Crystals that contain molybdenum: formation energy and mean nearest-neighbour distance

This table holds calculated formation energy and mean nearest-neighbour distance for 8 crystals that contain molybdenum. The method is LAK, and the program is VASP 6.6.1.

\begin{tabular}{lrr}
\hline
crystal & formation energy (eV/atom) & mean nearest-neighbour distance (Å) \\
\hline
WMoO6 (R-3m) & -2.2113 & 1.908 \\
ZrMoN2 (P6\_3/mmc) & -0.9270 & 2.215 \\
Mo3P2 (P4/mbm) & -0.2145 & 2.508 \\
Mo3Si (Pm-3n) & -0.2885 & 2.542 \\
Nb2Mo2Si7Ge (P4mm) & -0.3068 & 2.638 \\
TiMo (R-3m) & 0.2300 & 2.732 \\
WMo3 (Fm-3m) & -0.0071 & 2.771 \\
Ta2WMo3 (P4/mmm) & -0.1576 & 2.791 \\
\hline
\end{tabular}

Crystals with a larger mean nearest-neighbour distance mostly have a higher formation energy too. Nb2Mo2Si7Ge and Mo3P2 go against this. Nb2Mo2Si7Ge has the larger mean nearest-neighbour distance, 2.638 Å to 2.508 Å, while its formation energy of -0.3068 eV/atom is lower than the -0.2145 eV/atom of Mo3P2. The same thing happens with Ta2WMo3 and TiMo. The mean nearest-neighbour distance of Ta2WMo3 is larger (2.791 Å against 2.732 Å), but its formation energy, -0.1576 eV/atom, is lower than that of TiMo, which is 0.2300 eV/atom.